## Minimum direct gaps of crystals that contain silicon

The table lists the minimum direct gaps of 7 crystals that contain silicon, calculated with LDA in ABINIT. The calculations start from structures already relaxed with PBE. The mean atomic mass is not a result of the calculations but follows from the formula.

\begin{tabular}{lrr}
\hline
crystal & mean atomic mass (u) & minimum direct gap (eV) \\
\hline
Zr2HfSiO8 (P-4m2) & 43 & 1.614 \\
SiSnC2 (P6\_3mc) & 43 & 2.329 \\
ZrSiO4 (P-42\_1m) & 31 & 2.591 \\
SiC (P3m1) & 20 & 2.830 \\
SiC7 (P3m1) & 14 & 3.322 \\
ZrSiO4 (F-43m) & 31 & 4.812 \\
SiO2 (R32) & 20 & 5.457 \\
\hline
\end{tabular}

SiO2 has the largest minimum direct gap in the table, 5.457 eV, and Zr2HfSiO8 the smallest, 1.614 eV. The table shows a tendency for the mean atomic mass to decrease as the minimum direct gap increases. ZrSiO4 (F-43m) breaks the pattern relative to SiC. Its minimum direct gap is larger (4.812 eV against 2.830 eV), and still its mean atomic mass is higher (31 u against 20 u).